# Calculated degree of spin polarisation near the Fermi level and mean nearest-neighbour distance of crystals of space group I4/mmm that contain oxygen

The table that follows reports the degree of spin polarisation near the Fermi level and mean nearest-neighbour distance of 7 crystals of space group I4/mmm that contain oxygen, each calculated with PBEsol in the unnamed code.

| crystal | degree of spin polarisation (%) | mean nearest-neighbour distance (Å) |
|---|---|---|
| Ba2Fe2Se2Cl2O | 69.30 | 2.64 |
| Ba2Fe2Se2OF2 | 55.32 | 2.43 |
| Ba2MnCu2Se2O2 | 78.53 | 2.39 |
| La2Co2Se2O3 | 26.66 | 2.29 |
| Sr2CoCu2S2O2 | 66.13 | 2.26 |
| VPb2O4 | 86.60 | 2.11 |
| Sr2RhO4 | 27.98 | 2.10 |

No clear connection between the degree of spin polarisation near the Fermi level and the mean nearest-neighbour distance emerges from these values.

Some of these crystals exist only on paper, and calculations of this kind cannot show whether all of them can be made.